For each of 7 crystals of space group Pnnm, the table gives the lattice parameter b, lattice parameter a and density of states near the Fermi level as calculated with RPBE in VASP.

| crystal | b (Å) | a (Å) | DOS within 0.2 eV of the Fermi level (states/eV per atom) |
|---|---|---|---|
| CoCuSn2 | 7.1822 | 5.13 | 0.63 |
| NiCuSn2 | 7.0927 | 5.18 | 0.44 |
| CuPdSn2 | 7.1904 | 5.43 | 0.38 |
| CuAgSn2 | 7.4499 | 5.42 | 0.36 |
| CoAs2 | 5.9414 | 5.15 | 0.35 |
| CuAuSn2 | 7.4618 | 5.39 | 0.34 |
| PtAs2 | 6.1074 | 4.89 | 0.15 |

CuPdSn2 has the largest lattice parameter a in the table, 5.43 Å. The smallest is that of PtAs2, 4.89 Å. The table shows a broad positive relation between lattice parameter b and lattice parameter a: a larger lattice parameter b usually accompanies a larger lattice parameter a. A deviation: CuAuSn2 has lattice parameter b 7.4618 Å and lattice parameter a 5.39 Å, while CuPdSn2 has lattice parameter b 7.1904 Å and lattice parameter a 5.43 Å. Although the lattice parameter b of CuAuSn2 is larger, its lattice parameter a is smaller.